For 16 crystals of space group I-42d, we calculated the density and mean nearest-neighbour distance with PET-MAD-S 1.6+D3(BJ) in UPET, and the results are gathered in the table below. We should keep in mind that the mean atomic mass comes from the formula alone, not from the calculations.

| crystal | mean atomic mass (u) | density (g/cm³) | mean nearest-neighbour distance (Å) |
|---|---|---|---|
| AgInTe2 | 119 | 5.9 | 2.7838 |
| AlAgTe2 | 98 | 5.4 | 2.6584 |
| InAlSb2 | 96 | 5.1 | 2.6966 |
| ZnSiAs2 | 61 | 4.8 | 2.3772 |
| ScAlN2 | 25 | 3.4 | 1.9506 |
| LiGaS2 | 35 | 3.0 | 2.3080 |
| SiO2 | 20 | 2.3 | 1.6129 |
| NaGaTe2 | 87 | 4.4 | 2.7313 |
| CdSnAs2 | 95 | 5.7 | 2.6225 |
| CdSiAs2 | 73 | 5.1 | 2.4243 |
| CdGeAs2 | 84 | 5.6 | 2.4848 |
| InAgSe2 | 95 | 5.7 | 2.6052 |
| CO2 | 15 | 3.3 | 1.3884 |
| Ga2BiSb | 118 | 6.5 | 2.6753 |
| InAlN2 | 42 | 5.6 | 1.9595 |
| CuInS2 | 61 | 4.8 | 2.3421 |

- Ga2BiSb has the highest density of the table, 6.5 g/cm³. At the other end is SiO2, with 2.3 g/cm³.
- There is a general tendency for the mean atomic mass to be higher in crystals whose density is higher.
- An exception appears with InAlN2 and NaGaTe2. The mean atomic mass of InAlN2 is lower (42 u, against 87 u for NaGaTe2), even though InAlN2 has the higher density (5.6 g/cm³, against 4.4 g/cm³).
- At first sight it may seem odd that NaGaTe2 is less dense than InAlN2 although its atoms are heavier. The explanation is that they take up more room, with a volume per atom of 32.8 Å³ against 12.6 Å³. Since density is mean atomic mass divided by volume per atom, this is the whole reason.
- The series CdSiAs2 5.1 g/cm³, CdGeAs2 5.6 g/cm³, CdSnAs2 5.7 g/cm³ changes only one element, taken from successive rows of one group. The density grows at every step.